**Calculated values of ionisation energy and band gap for films that contain germanium**

The following table contains calculated ionisation energy and band gap for 7 films that contain germanium. The calculations were done with PBE0@PBE in GPAW. I took the geometries from a prior relaxation with PBE.

| crystal | crystal structure | film | ionisation energy (eV) | band gap (eV) |
|---|---|---|---|---|
| SiGe5(100) | Imm2 | 4.0 Å, H-capped | 5.75 | 3.3 |
| Ge15As2N18(0001) | – | 8 Å, As at the surface | 6.74 | 2.8 |
| SiGeO4(001) | P2_1 | 21.4 Å | 9.91 | 5.2 |
| GeSnN2(010) | Ima2 | 11.7 Å | 5.12 | 1.9 |
| Ge3N4(0001) | – | 8 Å, N at the surface | 7.15 | 2.6 |
| Ge2PbTe3(11-20) | – | 13 Å, Pb at the surface | 4.75 | 1.5 |
| Si5Ge(11-20) | P3m1 | 7.8 Å, H-capped | 5.44 | 2.5 |

- As a rule, though with some exceptions, I find a higher ionisation energy for crystals whose band gap is larger.
- The tendency does not hold for SiGe5(100) and Ge3N4(0001). The band gap of SiGe5(100) is larger (3.3 eV, against 2.6 eV for Ge3N4(0001)). Its ionisation energy is lower (5.75 eV, against 7.15 eV).
- In this set, the ionisation energy is highest for SiGeO4(001) and lowest for Ge2PbTe3(11-20).